The table below lists the electron affinity, ionisation energy, surface energy and minimum direct gap of 12 films with (10-10) faces, all calculated with LDA in GPAW.

```
crystal,crystal structure,film,electron affinity (eV),ionisation energy (eV),surface energy (J/m²),minimum direct gap (eV)
B6AsP2N3(10-10),P31m,8.7 Å,4.21,4.70,0.03,0.605
Cs2ICl(10-10),R-3m,10.1 Å,1.92,5.01,0.30,3.090
GaAs(10-10),wurtzite,13.7 Å,4.23,5.06,0.68,0.831
InP(10-10),wurtzite,14.3 Å,4.38,5.27,0.70,0.893
K2BrCl(10-10),R-3m,6.4 Å,1.84,5.43,0.36,3.587
CdTe(10-10),wurtzite,3.9 Å,3.78,5.48,0.30,1.702
CdSe(10-10),wurtzite,14.8 Å,4.87,5.79,0.39,0.922
AlP(10-10),wurtzite,16.7 Å,4.13,5.82,0.96,1.793
AlN(10-10),wurtzite,16.1 Å,3.08,5.90,2.48,2.942
Mg2ZnO3(10-10),P-3m1,5.1 Å,4.13,6.06,1.93,1.936
MgS(10-10),wurtzite,10.5 Å,3.42,6.58,0.67,3.158
Cs2ZrF6(10-10),P-3m1,16.1 Å,0.74,7.62,0.24,6.878
```

A larger minimum direct gap mostly comes with a smaller electron affinity in this table, though not in every case. Counterexample: CdSe(10-10), minimum direct gap 0.922 eV, electron affinity 4.87 eV, against B6AsP2N3(10-10), minimum direct gap 0.605 eV, electron affinity 4.21 eV. The minimum direct gap is larger for CdSe(10-10), the electron affinity larger. Of the crystals listed, 3 contain phosphorus. Their mean electron affinity is 4.24 eV, while the others have a mean of 3.11 eV.